For 9 crystals of space group Pm-3m that contain tellurium, the transverse speed of sound, mean nearest-neighbour distance and longitudinal speed of sound were calculated with PBE in VASP 6.6.1. The results are given in the following table.

```
crystal,transverse speed of sound (km/s),mean nearest-neighbour distance (Å),longitudinal speed of sound (km/s)
Ge4TeS3,3.039,2.81,4.95
Ge4Te3S,2.707,2.95,4.32
Pb4TeS3,1.923,3.08,3.36
Te,1.345,3.20,3.20
Sn3PbTe4,2.000,3.22,3.39
Pb4Te3S,1.797,3.22,3.10
SnPb3Te4,1.824,3.26,3.13
Ba4TeSe3,2.015,3.39,3.51
K8Te3Se,1.721,3.46,3.10
```

Averaged over the 4 crystals that contain sulfur, the longitudinal speed of sound is 3.93 km/s. For the others, the average is 3.27 km/s. The data indicate that transverse speed of sound and longitudinal speed of sound tend to increase together. A higher transverse speed of sound is mostly accompanied by a higher longitudinal speed of sound. This does not hold for Pb4Te3S and Te. The transverse speed of sound is 1.797 km/s for Pb4Te3S and 1.345 km/s for Te, whereas the longitudinal speed of sound is 3.10 km/s for Pb4Te3S and 3.20 km/s for Te, so that the longitudinal speed of sound of Pb4Te3S is lower.